## Calculated change in volume per atom and density of states near the Fermi level for point defects in crystals that contain nickel

For 10 point defects in crystals that contain nickel, the change in volume per atom and density of states near the Fermi level were calculated with PBEsol in VASP and collected in the table below.

| crystal | crystal structure | defect | change in volume (%) | DOS within 0.4 eV of the Fermi level (states/eV per atom) |
|---|---|---|---|---|
| ScNi5 | P6/mmm | 6.67% Mn | 1.3 | 1.1 |
| Fe3CoNiPd | P4mm | 8.33% Al | 0.2 | 0.9 |
| ZrNi | Cmcm | 12.5% Mn | -0.4 | 0.8 |
| Al4NiCuW2 | P4/mmm | 12.5% Nb | 0.7 | 0.8 |
| CoNiPt2Si2 | R3m | 25% Zn | 0.8 | 0.7 |
| Ni2B | I4/mcm | 25% Ga | 10.1 | 0.7 |
| ZrNiP2 | P4/nmm | B-doped, cell of 32 atoms | -1.4 | 0.6 |
| CoNi2PtSi4 | Pm | 25% Ga | 2.5 | 0.4 |
| Al4Ni3Pt | R3 | 25% Ga | 0.2 | 0.3 |
| NiPtSi | P-62m | As-doped, cell of 27 atoms | 0.8 | 0.2 |

The highest density of states near the Fermi level was calculated for ScNi5 with 6.67% Mn, at 1.1 states/eV per atom, and the lowest density of states near the Fermi level for As-doped NiPtSi, at 0.2 states/eV per atom. No clear relation between the density of states near the Fermi level and the change in volume per atom appeared in this table.